### Density of states near the Fermi level, maximum atomic spin moment and work function, computed for films that contain copper

This table contains 6 films that contain copper with their density of states near the Fermi level, maximum atomic spin moment and work function, calculated with vdW-DF-cx in SIESTA 5.4.2. Input structures: relaxed with PBEsol.

```
crystal	crystal structure	film	DOS within 0.2 eV of the Fermi level (states/eV per atom)	max. spin moment of an atom (μB)	work function (eV)
CuRu3(111)	Cu3Au type	8.6 Å	1.721	0.3	5.0
NiCu(001)	C2/m	4.2 Å	1.336	0.4	4.6
Co3Cu(001)	–	8 Å, Cu at the surface	1.129	1.7	4.9
Co2CuAg(010)	Cm	6.5 Å	1.044	1.8	4.3
CoCu(100)	C2/m	4.0 Å	0.906	1.7	4.8
Fe3Ni5Cu2(110)	–	9 Å, Cu at the surface	0.758	2.6	4.7
```

A larger maximum atomic spin moment mostly goes with a lower density of states near the Fermi level. One exception: maximum atomic spin moment is 1.8 μB for Co2CuAg(010) and 1.7 μB for CoCu(100), while density of states near the Fermi level is 1.044 states/eV per atom for Co2CuAg(010) and 0.906 states/eV per atom for CoCu(100), so the density of states near the Fermi level of Co2CuAg(010) is higher despite its larger maximum atomic spin moment. Of all entries, CuRu3(111) has the highest density of states near the Fermi level, at 1.721 states/eV per atom, and Fe3Ni5Cu2(110) the lowest, at 0.758 states/eV per atom.